Calculations with PBEsol in GPAW provide the band gap, effective hole mass and formation energy of 14 crystals of space group Pm that contain oxygen, which are set out in the table below. Whereas the other quantities were calculated, the mean atomic mass is obtained directly from the formula of each crystal. Measured band gaps are, as a rule, larger than those calculated with PBEsol.

| crystal | band gap (eV) | mean atomic mass (u) | hole mass (mₑ) | formation energy (eV/atom) |
|---|---|---|---|---|
| La8SeS7O4 | 1.89 | 73.9 | 0.957 | −2.704 |
| SiGe2SnO8 | 1.72 | 35.0 | 1.349 | −1.937 |
| MgCdSn2O4 | 0.77 | 54.8 | 1.666 | −1.475 |
| HfSiGeSnO8 | 1.93 | 43.8 | 1.731 | −2.342 |
| Zr2SiGeO8 | 2.33 | 34.3 | 1.830 | −2.749 |
| HfMoO5 | 0.45 | 50.6 | 1.961 | −2.503 |
| WPbO5 | 0.91 | 67.3 | 2.001 | −1.485 |
| LaScInBiO6 | 2.02 | 60.4 | 2.087 | −2.356 |
| LaYH2O4 | 3.88 | 36.7 | 2.217 | −2.674 |
| Zr3HfO8 | 4.26 | 48.3 | 2.272 | −3.535 |
| LaYScBiO6 | 1.99 | 57.8 | 2.274 | −2.827 |
| CaZrTiPbO6 | 2.81 | 48.2 | 2.331 | −2.835 |
| LaScAlBiO6 | 1.90 | 51.6 | 2.351 | −2.711 |
| MgZnGe2O4 | 1.71 | 37.4 | 4.441 | −1.465 |

Of all the crystals listed, Zr3HfO8 shows the largest band gap (4.26 eV), while the smallest band gap belongs to HfMoO5 (0.45 eV). On the whole, crystals with a higher formation energy tend to have a smaller band gap, although the tendency is not without exceptions. An exception can be seen in LaYH2O4 compared with LaYScBiO6, since LaYH2O4 has a higher formation energy (−2.674 eV/atom as opposed to −2.827 eV/atom) but a larger band gap (3.88 eV as opposed to 1.99 eV). Another case runs against the trend. Although the formation energy of SiGe2SnO8 is higher than that of HfMoO5 (−1.937 eV/atom versus −2.503 eV/atom), the band gap of SiGe2SnO8 is larger, at 1.72 eV compared with 0.45 eV.